Computed band gaps for crystals of space group Cc that contain selenium

For 7 crystals of space group Cc that contain selenium, the table gives the band gaps as obtained from LDA calculations carried out with SIESTA. These calculations start from structures relaxed with PBEsol, not with the method used for the properties themselves. The mean atomic mass is simply obtained from the formula, whereas the other values come from the calculations.

```
crystal  band gap (eV)  mean atomic mass (u)
GeSeS              1.7                 61.22
Ga2Se3             0.9                 75.27
ScSbSe3            0.4                 80.73
GaSbSe3            0.8                 85.68
YSbSe3             0.3                 89.52
InSbSe3            0.6                 94.70
BiSbSe3            0.2                113.53
```

If the crystals are compared in pairs, the one with the larger band gap mostly has the lower mean atomic mass. An exception is found in GaSbSe3 and ScSbSe3, where the crystal with the larger band gap, GaSbSe3 (0.8 eV against 0.4 eV), has the higher mean atomic mass, 85.68 u against 80.73 u. The largest band gap in the table belongs to GeSeS (1.7 eV), the smallest to BiSbSe3 (0.2 eV).